Calculations with HSE06 in the unnamed code gave the density, elastic constant C12 and elastic constant C13 of 6 crystals of space group P4/mmm. The table shows the results. The mean atomic mass comes from the chemical formula, not from the calculations.

```
crystal   mean atomic mass (u)  density (g/cm³)  C12 (GPa)  C13 (GPa)
NbAl                     59.94              6.0       34.0        106
TiAl5Co                  34.53              3.8       51.0         63
TiAl5Ir                  53.57              5.5       56.0         78
TiAl5Rh                  40.81              4.3       58.5         75
Sr2Ti2O5                 39.00              5.0      135.1         77
NbZnAu6                 167.51             16.0      140.9        124
```

If we sort the table by density, it is also sorted by elastic constant C13. No crystal is out of place. In this table, the elastic constant C13 of NbZnAu6 is the highest, at 124 GPa. That of TiAl5Co is the lowest, at 63 GPa.